Table of band gaps for crystals that contain tellurium

Using VASP with LDA, we calculated the band gaps of 14 crystals that contain tellurium. Here are the numbers. The crystal structures used here had been relaxed beforehand with HSE06+D3. We list the mean atomic mass for reference. It is taken from the formula rather than computed. Whether all of these crystals can be made is not something these calculations show, and a few exist only on paper.

```
crystal           band gap (eV)  mean atomic mass (u)
Bi2Te3 (R-3m)               0.3                160.15
InGeTe3 (R-3)               0.4                114.05
Bi2Sb2Te3S3 (Pm)            0.2                114.05
In2Bi2Te3S3 (Pm)            0.4                112.66
Ga2Te5 (C2/m)               0.4                111.06
Y2Bi2Te3S3 (Pm)             0.6                107.48
AlGaTe5 (Cm)                0.6                104.96
Al2Te5 (C2/m)               0.8                 98.85
Al2Bi2Te3S3 (Pm)            0.5                 95.09
Te2C (Pnma)                 1.0                 89.07
Sn4TeS7 (P3m1)              0.7                 68.91
TeH4CN2 (Pnma)              2.6                 21.46
PTeH2C8F3 (P-1)             1.1                 20.91
TeH6C8 (P2_1)               2.0                 15.32
```

- Looking at the band gap, TeH4CN2 comes out on top with 2.6 eV, and Bi2Sb2Te3S3 comes last with 0.2 eV.
- On the whole, the band gap goes down as the mean atomic mass goes up: where the mean atomic mass is higher, the band gap is mostly smaller.
- The trend does not hold for Y2Bi2Te3S3 and Al2Bi2Te3S3. The mean atomic mass is 107.48 u for Y2Bi2Te3S3 and 95.09 u for Al2Bi2Te3S3, while the band gap is 0.6 eV for Y2Bi2Te3S3, which is larger than the 0.5 eV of Al2Bi2Te3S3.